Crystals that contain scandium: calculated density and Poisson's ratio

Calculations with MACE-MPA-0 in MACE 0.3.16 supply the density and Poisson's ratio of 9 crystals that contain scandium, and the table collects the results.

```
crystal               density (g/cm³)  Poisson's ratio
ScCdSbS (R3m)                    4.17           0.3907
Sc5InN6 (P-3m1)                  4.98           0.2102
LuY2ScO6 (R3)                    5.97           0.2929
Sc2Ga4FeGe2 (I4/mmm)             6.01           0.2902
YSc4In3N8 (Pm)                   6.05           0.2373
Sc4GaIn3N8 (Pm)                  6.18           0.2601
YSc2In2N5 (R3m)                  6.25           0.2416
ScTaO4 (P2_1)                    7.17           0.3009
Sc2PtIr (P4/mmm)                11.44           0.3580
```

ScCdSbS stands out with a Poisson's ratio of 0.3907, the highest in the table, while the Poisson's ratio of Sc5InN6, at 0.2102, is the lowest. Knowing the density of a crystal in this table tells us little about its Poisson's ratio, since the two are not related in any evident way. If we separate out the 4 crystals that contain indium, their mean Poisson's ratio is 0.2373, while the others average 0.3265. It should be kept in mind that such calculations say nothing about whether every one of these crystals can be made. Some of them are known only on paper.